Table of minimum direct gap, surface energy and electron affinity for films with (100) faces

The table below gives the minimum direct gap, surface energy and electron affinity of 11 films with (100) faces, calculated with PBE in GPAW.

| crystal | crystal structure | film | minimum direct gap (eV) | surface energy (J/m²) | electron affinity (eV) |
|---|---|---|---|---|---|
| SnO2(100) | rutile | 9.6 Å | 1.509 | 1.081 | 6.51 |
| Si2GeC(100) | Pmn2_1 | 12.4 Å | 0.404 | 1.255 | 4.74 |
| SiO2(100) | rutile | 4.2 Å | 4.651 | 0.912 | 4.23 |
| Al2Ga3AsP4(100) | Imm2 | 7.9 Å | 1.383 | 0.794 | 3.99 |
| MgCd4Te5(100) | Imm2 | 7.0 Å | 1.634 | 0.248 | 3.75 |
| HfSiO4(100) | I-4m2 | 3.7 Å | 4.091 | 0.671 | 3.59 |
| AlGa4As5(100) | I-4 | 13.6 Å | 1.019 | 0.879 | 3.59 |
| In5As2P3(100) | Imm2 | 4.3 Å | 1.712 | 0.426 | 3.56 |
| ZnCd2Te3(100) | I-4m2 | 4.6 Å | 1.952 | 0.171 | 3.40 |
| SrI2(100) | Pnma | 6.3 Å | 4.003 | 0.055 | 2.42 |
| SrBr2(100) | Pnma | 5.8 Å | 4.561 | 0.090 | 2.35 |

The electron affinity ranges from 2.35 eV for SrBr2(100) to 6.51 eV for SnO2(100). Crystals with a larger electron affinity tend, on the whole, to have a higher surface energy as well. An exception can be seen in MgCd4Te5(100), whose electron affinity (3.75 eV) is larger than that of HfSiO4(100) (3.59 eV), while its surface energy (0.248 J/m²) is lower than that of HfSiO4(100) (0.671 J/m²). The 3 crystals that contain oxygen have a mean electron affinity of 4.78 eV, the others one of 3.48 eV.